Survey of volume per atom and formation energy in crystals of three elements

Calculations with r2SCAN in the unnamed plane-wave code gave the volume per atom and formation energy of the 20 crystals of three elements shown below.

| crystal | structure | volume per atom (Å³) | formation energy (eV/atom) |
|---|---|---|---|
| GeSn2C | P-4m2 | 21.871 | 0.62 |
| TiCo6Mo | P-6m2 | 11.134 | 0.01 |
| Hg3SI | Pm-3m | 30.157 | −0.04 |
| TaAlCu2 | P4/mmm | 13.745 | −0.13 |
| ZrVSi2 | P4/mmm | 17.220 | −0.21 |
| MgNi2Sn | Heusler | 14.260 | −0.23 |
| TiAl5Cu | P4/mmm | 15.660 | −0.25 |
| Ta8Ni3Pt | P422 | 15.987 | −0.31 |
| Zr3Ti3C4 | P3m1 | 14.138 | −0.81 |
| Zn3CdSe4 | P-4m2 | 24.152 | −0.81 |
| Ca3GeN | Pm-3m | 22.000 | −0.86 |
| Zn3CdS4 | P-4m2 | 20.903 | −0.94 |
| Nb4CN3 | Pm-3m | 10.857 | −1.01 |
| ThNi2P2 | P4/nmm | 15.107 | −1.08 |
| TiTa3N2 | P3m1 | 13.072 | −1.09 |
| Mg5ZnS6 | P4/mmm | 17.382 | −1.52 |
| La3Sb2S | P-3m1 | 31.878 | −1.81 |
| NbPO5 | P4/nmm | 12.143 | −2.69 |
| MgZrO3 | P4mm | 14.171 | −3.02 |
| YVO4 | I4_1/a | 11.800 | −3.28 |

The highest formation energy in the table belongs to GeSn2C (0.62 eV/atom), the lowest to YVO4 (−3.28 eV/atom). No clear relation between formation energy and volume per atom is apparent in this table.